### A table of net spin moments per atom for crystals that contain cobalt

This table collects calculated net spin moments per atom for 13 crystals that contain cobalt, obtained with HISS in the unnamed code. The crystal structures had been relaxed with PBEsol before these calculations. The mean atomic mass in the table is not a calculated result but follows directly from the formula.

```
crystal	net moment per atom (μB)	mean atomic mass (u)
Co3Mo (P6_3/mmc)	1.5	68
CoCu8 (I4/mmm)	0.2	63
Co3As (Pm-3n)	1.5	63
MnCoGe (P6_3/mmc)	1.5	62
ZnFeCo2 (Heusler)	1.6	60
CoNi8 (I4/mmm)	0.9	59
FeCo3 (Cu3Au type)	2.2	58
Fe3Co5 (I4/mmm)	2.4	58
Fe7Co (Fm-3m)	2.6	56
ZnFe2Co4Si (P4/mmm)	1.4	55
Sc2GaCo (P4/mmm)	0.3	55
FeCo2Si (Heusler)	1.5	50
Sc2AlCo (P4/mmm)	0.3	44
```

The net spin moment per atom ranges from 0.2 μB for CoCu8 to 2.6 μB for Fe7Co. For these crystals, knowing the net spin moment per atom says little about the mean atomic mass. On average, the net spin moment per atom is 1.9 μB for the 6 crystals that contain iron and 0.9 μB for the rest.